## Maximum gap near the Fermi level and maximum atomic spin moment of point defects in crystals that contain caesium

The table holds 10 point defects in crystals that contain caesium. It lists their maximum gap near the Fermi level and maximum atomic spin moment. VASP was used to compute these with r2SCAN. The crystal structures were relaxed beforehand with PBEsol.

| crystal | crystal structure | defect | max. gap near the Fermi level (eV) | max. spin moment of an atom (μB) |
|---|---|---|---|---|
| CsAgO | I4/mmm | 25% Pb | 1.158 | 0.372 |
| Cs3AlO3 | P2_1/c | P-doped, cell of 28 atoms | 1.530 | 0.336 |
| CsAlMo2O8 | P-3m1 | Mo vacancy, cell of 35 atoms | 1.625 | 1.538 |
| CsRbAg4I6 | Amm2 | 16.7% Te | 1.771 | 0.396 |
| Cs2NaAlCl6 | Fm-3m | H interstitial, cell of 31 atoms | 1.827 | 0.228 |
| CsHF2 | I4/mcm | Cu interstitial, cell of 33 atoms | 2.263 | 0.552 |
| Cs2MnCl4 | I4/mmm | O interstitial, cell of 29 atoms | 2.417 | 4.467 |
| CsBr | CsCl type | Te-doped, cell of 32 atoms | 3.964 | 0.439 |
| CsI | rock salt | Cs vacancy, cell of 31 atoms | 4.618 | 0.082 |
| CsBe2BO3F2 | R32 | F vacancy, cell of 35 atoms | 5.001 | 0.142 |

No clear link between the maximum gap near the Fermi level and the maximum atomic spin moment appears in this table.